Calculated band gap and formation energy of crystals of space group Pmc2_1

With rev-vdW-DF2 in VASP, the band gap and formation energy were calculated for 8 crystals of space group Pmc2_1, and the table collects the results.

\begin{tabular}{lrr}
\hline
crystal & band gap (eV) & formation energy (eV/atom) \\
\hline
ZrWO5 & 1.04 & -2.5857 \\
AgBS2 & 0.00 & -0.2454 \\
TiWO5 & 1.22 & -2.4932 \\
AuBS2 & 0.00 & -0.0844 \\
NiIrSi2 & 0.00 & -0.5831 \\
Sn2PI & 0.00 & -0.1413 \\
SrGeS2 & 0.86 & -1.3703 \\
HfWO5 & 0.94 & -2.6229 \\
\hline
\end{tabular}

A larger band gap mostly goes with a lower formation energy. A counterexample is TiWO5, whose band gap of 1.22 eV is larger than the 0.94 eV of HfWO5, while its formation energy, -2.4932 eV/atom, is higher than the -2.6229 eV/atom found for HfWO5. Along the series TiWO5 1.22 eV, ZrWO5 1.04 eV, HfWO5 0.94 eV, in which one element moves down its group, the band gap falls at every step.